Below are 6 crystals that contain titanium. Their net spin moments per atom come from rev-vdW-DF2 calculations carried out in VASP. Each crystal structure had been relaxed with PBE beforehand. The formula alone fixes the mean atomic mass, so this column is not a calculated result.

| crystal | net moment per atom (μB) | mean atomic mass (u) |
|---|---|---|
| TiCrSb (P-62m) | 0.628 | 73.87 |
| TiNb2Co8Mo (P-4m2) | 0.235 | 66.76 |
| TiCrB (P-62m) | 0.234 | 36.89 |
| TiTaAl4Co6 (Pmm2) | 0.227 | 57.53 |
| Sr2TiRuO6 (I4/m) | 0.202 | 42.02 |
| Ti2NbVO8 (Cmm2) | 0.167 | 30.63 |

The net spin moment per atom and the mean atomic mass tend to rise together: a larger net spin moment per atom usually means a higher mean atomic mass. For TiCrB and TiTaAl4Co6, the net spin moment per atom is 0.234 μB and 0.227 μB, and the mean atomic mass is 36.89 u and 57.53 u. Here the crystal with the larger net spin moment per atom has the lower mean atomic mass, against the tendency. The net spin moment per atom is 0.235 μB for TiNb2Co8Mo and 0.234 μB for TiCrB, nearly the same. The mean atomic mass, however, is 66.76 u for TiNb2Co8Mo and 36.89 u for TiCrB.